Using VASP, r2SCAN calculations were carried out for 11 films that contain magnesium. The table holds their calculated band gap and electron affinity.

| crystal | crystal structure | film | band gap (eV) | electron affinity (eV) |
|---|---|---|---|---|
| MgGeN2(11-20) | R3m | 4.8 Å | 0.967 | 4.34 |
| MgSc2GeO6(010) | P2_1/c | 8.0 Å | 3.514 | 3.07 |
| MgTiO3(0001) | R-3 | 4.6 Å | 3.966 | 1.22 |
| Mg4HgTe5(100) | I-4 | 20.4 Å | 1.871 | 3.91 |
| MgBi2O6(100) | P4_2/mnm | 9.7 Å | 0.951 | 7.22 |
| MgTi2O5(001) | Cmcm | 10.0 Å | 2.699 | 3.65 |
| MgZn2Te3(100) | Imm2 | 10.9 Å | 2.433 | 3.20 |
| Mg2Si(311) | antifluorite | 22.9 Å | 0.210 | 3.62 |
| Mg2Ge(111) | antifluorite | 7.3 Å | 1.016 | 2.41 |
| NaMgF3(001) | Pnma | 5.4 Å | 6.528 | 1.64 |
| Mg2SeS(100) | Pmmn | 3.8 Å | 2.499 | 3.14 |

Crystals with a larger electron affinity mostly had a smaller band gap. MgTi2O5(001) (electron affinity 3.65 eV, band gap 2.699 eV) and Mg2Ge(111) (electron affinity 2.41 eV, band gap 1.016 eV) did not fit: the crystal with the larger electron affinity had the larger band gap. The electron affinity was largest for MgBi2O6(100), with 7.22 eV, and smallest for MgTiO3(0001), with 1.22 eV.